The table below lists the density of states near the Fermi level and work function of 14 films with (001) faces, all calculated with PBEsol in GPAW. All structures were relaxed with PBE before these calculations.

| crystal | crystal structure | film | DOS within 0.2 eV of the Fermi level (states/eV per atom) | work function (eV) |
|---|---|---|---|---|
| Pd(001) | – | 10 Å, Pd at the surface | 2.179 | 5.2 |
| Ni(001) | fcc | 8.8 Å | 1.757 | 5.0 |
| Te(001) | Pm-3m | 12.8 Å | 0.558 | 4.8 |
| In5As3P2(001) | – | 14 Å, P at the surface | 0.654 | 4.6 |
| In5As3N2(001) | – | 14 Å, N at the surface | 0.683 | 4.6 |
| CoNiSiGe(001) | P2_1 | 9.2 Å | 0.483 | 4.5 |
| W2MoSi6(001) | Fmmm | 13.7 Å | 0.426 | 4.4 |
| NbW2(001) | I4/mmm | 9.7 Å | 1.607 | 4.2 |
| TiSiGe(001) | C2/c | 4.4 Å | 0.757 | 4.0 |
| TiAl4(001) | C2/m | 10.2 Å | 0.645 | 3.9 |
| TaC(001) | rock salt | 17.9 Å | 0.333 | 3.8 |
| HfP(001) | rock salt | 10.5 Å | 0.582 | 3.8 |
| TaNb2C3(001) | I4/mmm | 13.5 Å | 0.321 | 3.7 |
| CuS(001) | Cmcm | 21.9 Å | 0.250 | 3.2 |

There is a general tendency for the density of states near the Fermi level to be higher where the work function is larger. Te(001) and NbW2(001) run against this tendency. Although the work function of Te(001) is larger, 4.8 eV as against 4.2 eV, its density of states near the Fermi level (0.558 states/eV per atom) is lower than that of NbW2(001) (1.607 states/eV per atom). A further case is CoNiSiGe(001) compared with TiSiGe(001): the work function of CoNiSiGe(001) is larger (4.5 eV against 4.0 eV), and still its density of states near the Fermi level of 0.483 states/eV per atom is lower than the 0.757 states/eV per atom found for TiSiGe(001). The highest density of states near the Fermi level in the table belongs to Pd(001), at 2.179 states/eV per atom, while CuS(001) has the lowest, at 0.250 states/eV per atom.